All values below come from LDA calculations in GPAW and give the mean nearest-neighbour distance, density and band gap of 9 crystals of space group P6_3mc that contain phosphorus.

| crystal | mean nearest-neighbour distance (Å) | density (g/cm³) | band gap (eV) |
|---|---|---|---|
| NaMgP | 2.61 | 1.846 | 0.9 |
| K5AuAsP | 2.89 | 3.380 | 0.5 |
| KSnP | 2.77 | 3.795 | 0.8 |
| NaSnP | 2.68 | 3.969 | 0.5 |
| Ga4SbP3 | 2.39 | 4.710 | 0.5 |
| Ga3As2P | 2.39 | 5.012 | 0.7 |
| In3AsP2 | 2.53 | 5.243 | 0.3 |
| MoPBr | 2.47 | 6.423 | 0.0 |
| TaPC2 | 1.85 | 8.638 | 0.0 |

As a rule, where the band gap is larger, the density is lower. Not every pair follows the rule. The band gap of Ga3As2P is larger than that of K5AuAsP, 0.7 eV against 0.5 eV, yet its density, 5.012 g/cm³, is higher than that of K5AuAsP, 3.380 g/cm³. At the top in density stands TaPC2 with 8.638 g/cm³, at the bottom NaMgP with 1.846 g/cm³.

LDA usually underestimates band gaps compared with measurement. With LDA, calculated volumes are usually a little too small, which makes the densities a little too high.